A table of crystals that contain nitrogen with minimum direct gaps

The minimum direct gaps below are computed values. We got them with r2SCAN0 in VASP, for 8 crystals that contain nitrogen. One thing to know: the crystal structures came from an earlier relaxation with PBEsol. Everything is calculated except the mean atomic mass. That one you read off the formula.

| crystal | mean atomic mass (u) | minimum direct gap (eV) |
|---|---|---|
| BN (wurtzite) | 12.4 | 11.14 |
| ScAlB2N4 (Pm) | 18.7 | 4.71 |
| AlN (wurtzite) | 20.5 | 6.64 |
| Si5GeN8 (Pm) | 23.2 | 6.92 |
| ScN (P6_3/mmc) | 29.5 | 3.31 |
| Sc3GaN4 (Cmmm) | 32.6 | 2.59 |
| YAlN2 (C2/m) | 36.0 | 3.73 |
| Ge3N4 (Fd-3m) | 39.1 | 4.49 |

The minimum direct gap runs from 2.59 eV for Sc3GaN4 up to 11.14 eV for BN. Now compare the mean atomic mass with the minimum direct gap. A higher mean atomic mass mostly comes with a smaller minimum direct gap. The trend isn't perfect. Compare Si5GeN8 with ScAlB2N4. Mean atomic mass: 23.2 u and 18.7 u. Minimum direct gap: 6.92 eV and 4.71 eV. So Si5GeN8 has the higher mean atomic mass, but its minimum direct gap is larger. Same thing with Ge3N4 and ScN. Look at mean atomic mass first. Ge3N4 is at 39.1 u and ScN is at 29.5 u, so Ge3N4 has the higher mean atomic mass. Now minimum direct gap. Ge3N4 is at 4.49 eV and ScN is at 3.31 eV. So the minimum direct gap of Ge3N4 is larger.